**Mean nearest-neighbour distance, density and minimum direct gap of crystals that contain bromine**

For 8 crystals that contain bromine I ran vdW-DF2 calculations in SIESTA to get the mean nearest-neighbour distance, density and minimum direct gap. The values are in the table. Unlike the other columns, the mean atomic mass is not computed but read off the formula.

| crystal | mean nearest-neighbour distance (Å) | density (g/cm³) | mean atomic mass (u) | minimum direct gap (eV) |
|---|---|---|---|---|
| BiBr3 (P2_1/c) | 2.98 | 5.06 | 112.17 | 2.443 |
| TiPbBr6 (R3) | 2.65 | 4.61 | 91.81 | 1.297 |
| Ca6Bi3Br2Cl (P31m) | 3.02 | 3.80 | 88.56 | 1.008 |
| Ca6Sb3Br2Cl (P31m) | 3.00 | 2.96 | 66.75 | 1.437 |
| KBrO3 (P2_1/m) | 1.96 | 2.90 | 33.40 | 3.552 |
| Ca6As3Br2Cl (P31m) | 2.92 | 2.78 | 55.04 | 1.782 |
| Li4BrCl3 (Cmmm) | 2.64 | 2.35 | 26.75 | 5.348 |
| Ca6P3Br2Cl (P31m) | 2.87 | 2.35 | 44.05 | 2.154 |

Down the group (Ca6P3Br2Cl 2.35 g/cm³, Ca6As3Br2Cl 2.78 g/cm³, Ca6Sb3Br2Cl 2.96 g/cm³, Ca6Bi3Br2Cl 3.80 g/cm³) the density climbs steadily, with no step going the other way. The mean atomic mass and the density tend to rise together in this table, although a few rows break the pattern. Compare Ca6As3Br2Cl and KBrO3. The mean atomic mass of Ca6As3Br2Cl is higher (55.04 u against 33.40 u), and still its density is lower (2.78 g/cm³ against 2.90 g/cm³). For Ca6As3Br2Cl the volume per atom is 32.891 Å³, against 19.114 Å³ for KBrO3. This is why Ca6As3Br2Cl is less dense, even with its heavier atoms.